# Calculated band gap and ionisation energy for films that contain selenium

Calculated with SCAN in VASP, the band gap and ionisation energy of 17 films that contain selenium are listed here. Relaxation of the structures was done earlier, with PBE.

```
crystal            crystal structure                     film  band gap (eV)  ionisation energy (eV)
Pb2SeS(11-20)                   R-3m                   10.8 Å           0.26                   4.636
PbSe(110)                  rock salt                   19.8 Å           0.48                   4.682
SnPbSe2(100)                  P4/nmm                    6.5 Å           0.61                   4.691
KAg3Se2(110)                    C2/m                    4.2 Å           2.43                   4.947
KSbSe2(001)                     P2/c                   18.8 Å           1.22                   5.092
Sn2SeS(100)                   Pmn2_1                    8.2 Å           1.14                   5.265
CdHgTeSe(11-20)                  R3m                    4.6 Å           1.73                   5.569
BeCd2Se2S(010)                  Imm2                   18.4 Å           1.57                   5.664
Cd3Te2Se(10-10)                    –  12 Å, Se at the surface           1.35                   5.773
Si4SeO7(010)                       –   9 Å, Se at the surface           1.03                   5.955
CdSe(10-10)                        –   8 Å, Se at the surface           1.63                   5.975
In2SeS(100)                   Pmn2_1                    8.2 Å           1.55                   5.977
HgSe(10-10)                   P3_221                   12.4 Å           1.57                   6.007
ZnBeSe2(110)                   I-42d                    9.7 Å           2.91                   6.166
Mg6Te2SeS3(10-10)               P31m                   19.2 Å           2.91                   6.191
MgCdSeS(11-20)                  P3m1                    8.4 Å           2.53                   6.344
Mg2SeS(11-20)                   P3m1                   10.3 Å           3.51                   6.536
```

Band gap and ionisation energy tend to rise together in this table. An exception is KAg3Se2(110). Its band gap, 2.43 eV, is larger than that of Si4SeO7(010), 1.03 eV, but its ionisation energy, 4.947 eV, is lower than the 5.955 eV of Si4SeO7(010).

Averaged over the 3 crystals that contain lead, the ionisation energy is 4.670 eV, against 5.819 eV for the rest. The highest ionisation energy is that of Mg2SeS(11-20), at 6.536 eV, and the lowest is that of Pb2SeS(11-20), at 4.636 eV.